Band gaps of crystals that contain magnesium

We ran vdW-DF-C09 calculations in SIESTA 5.4.2 for 15 crystals that contain magnesium. The table shows the resulting band gaps. The crystal structures were relaxed beforehand with PBEsol. The mean atomic mass follows directly from each formula.

```
crystal             mean atomic mass (u)  band gap (eV)
Ca2MgP2H4O10 (P-1)                  17.4          5.609
LaLuMgO4 (I4mm)                     57.5          2.908
MgSe (wurtzite)                     51.6          2.768
MgTe (wurtzite)                     76.0          2.618
Mg2TeSe (Cm)                        63.8          2.201
Mg4TeSe3 (Cm)                       57.7          2.145
MgZn3O4 (P3m1)                      35.6          1.304
MgGeO2 (P3m1)                       32.2          0.771
MgCdCu2O4 (R3m)                     41.0          0.000
MgAuPd6 (P4/mmm)                   107.5          0.000
Sr5Mg (R32)                         77.1          0.000
MgAgN (Pnma)                        48.7          0.000
MgCoO2 (P3m1)                       28.8          0.000
MgCuO2 (P3m1)                       30.0          0.000
MgCdCo2O4 (R3m)                     39.8          0.000
```

We see no clear pattern between band gap and mean atomic mass in this set.